The following table summarizes the densities of states near the Fermi level of 11 crystals that contain nitrogen, as calculated with GPAW 26.7.0 at the SCAN level. The atomic positions and cell parameters had been optimized with PBEsol before these calculations were performed. The values of the mean atomic mass follow from the formula of each crystal and are not computed quantities.

| crystal | structure | DOS within 0.2 eV of the Fermi level (states/eV per atom) | mean atomic mass (u) |
|---|---|---|---|
| Hf3CN | R-3 | 0.62 | 112 |
| HfN | rock salt | 0.29 | 96 |
| HfNbWN3 | Imm2 | 0.34 | 83 |
| GaInAsN | P3m1 | 0.09 | 68 |
| GaInAsN | Pmm2 | 0.21 | 68 |
| Zr3CN | R-3 | 0.70 | 60 |
| Sc3InN | Pm-3m | 0.46 | 53 |
| TiMoN | I4_1md | 0.77 | 53 |
| AlGaAsN | P3m1 | 0.09 | 46 |
| FeCoN2 | P-4m2 | 0.60 | 36 |
| AlC2N | Pmm2 | 0.05 | 16 |

Of all entries, TiMoN shows the highest density of states near the Fermi level (0.77 states/eV per atom) and AlC2N the lowest (0.05 states/eV per atom). No consistent trend linking the density of states near the Fermi level to the mean atomic mass can be identified from the values listed. For the 3 crystals that contain gallium, the density of states near the Fermi level averages 0.13 states/eV per atom, against 0.48 states/eV per atom for all other entries.